Calculations with G0W0@PBEsol in VASP give the minimum direct gaps shown here. The set holds 11 crystals of space group P3m1. Each crystal structure was first relaxed with r2SCAN, then used in these calculations. The calculations do not give the mean atomic mass. It follows directly from the formula.

| crystal | mean atomic mass (u) | minimum direct gap (eV) |
|---|---|---|
| Zn3BeS4 | 41.7 | 3.812 |
| Zn4Se3S | 66.3 | 2.311 |
| SiGe3 | 61.5 | 0.805 |
| GeC | 42.3 | 4.156 |
| SiGe | 50.4 | 0.881 |
| Zn4Te2SeS | 78.5 | 1.178 |
| SiGe5 | 65.2 | 0.970 |
| Cd3HgSe2S2 | 95.0 | 0.755 |
| SiC5 | 14.7 | 4.491 |
| MgZn3O4 | 35.6 | 2.543 |
| InAlN2 | 42.5 | 1.805 |

Look at minimum direct gap and mean atomic mass side by side. A larger minimum direct gap usually comes with a lower mean atomic mass. One exception is Zn4Se3S compared with SiGe. The minimum direct gap of Zn4Se3S is larger (2.311 eV against 0.881 eV). Its mean atomic mass, 66.3 u, is still higher than the 50.4 u of SiGe. Compare the two ends. SiC5 shows the largest minimum direct gap, 4.491 eV. Cd3HgSe2S2 shows the smallest minimum direct gap, 0.755 eV.